For 7 point defects in crystals that contain gold, the density of states near the Fermi level, distance to the site's neighbours and change in volume per atom were calculated with r2SCAN using the unnamed code, and the table gives the results.

| crystal | crystal structure | defect | DOS within 0.4 eV of the Fermi level (states/eV per atom) | mean distance to neighbours (Å) | change in volume (%) |
|---|---|---|---|---|---|
| Ti3Au | Pm-3n | 12.5% Ni | 1.0 | 2.78 | -1.14 |
| ThAu | Cmcm | Ba-doped, cell of 24 atoms | 1.0 | 3.33 | 2.31 |
| AgAu2Pt3 | C2 | 16.7% Li | 0.6 | 2.82 | -1.18 |
| Ni3Au3Sn2 | R-3m | 16.7% Zn | 0.4 | 2.63 | -2.19 |
| AuSn | NiAs type | 6.25% Ga | 0.4 | 2.86 | 0.45 |
| In3Ag2Au3Pd4 | Imm2 | 11.1% Hg | 0.3 | 2.91 | 0.06 |
| Ag3Au | I4/mmm | In-doped, cell of 32 atoms | 0.3 | 2.93 | 0.76 |

Of all entries, Ba-doped ThAu reaches the largest distance to the site's neighbours (3.33 Å) and Ni3Au3Sn2 with 16.7% Zn the smallest (2.63 Å). In most pairs, the crystal with the larger distance to the site's neighbours also has the larger change in volume per atom. AgAu2Pt3 with 16.7% Li and Ti3Au with 12.5% Ni run against this tendency: AgAu2Pt3 with 16.7% Li has the larger distance to the site's neighbours (2.82 Å against 2.78 Å), yet its change in volume per atom is smaller, -1.18 % against -1.14 %.